The table gives calculated values for 6 crystals of space group Pm-3m that contain fluorine. It shows the effective hole mass and lattice parameter a. We used PBEsol in GPAW for all of them.

```
crystal  hole mass (mₑ)  a (Å)
Ca3ZnF8            2.92   5.32
Sr3PbF8            2.50   5.80
CaZn3F8            2.15   5.10
Na4H3F             1.42   4.74
K3TeF              0.66   5.21
Ca3NF3             0.65   4.75
```

In the table, the effective hole mass ranges from 0.65 mₑ for Ca3NF3 to 2.92 mₑ for Ca3ZnF8. So Ca3ZnF8 has the largest effective hole mass and Ca3NF3 the smallest effective hole mass. In most cases, a larger lattice parameter a goes with a larger effective hole mass. There may be exceptions. Sr3PbF8 and Ca3ZnF8 go against this trend. The lattice parameter a of Sr3PbF8 is larger (5.80 Å against 5.32 Å). But its effective hole mass is smaller (2.50 mₑ against 2.92 mₑ).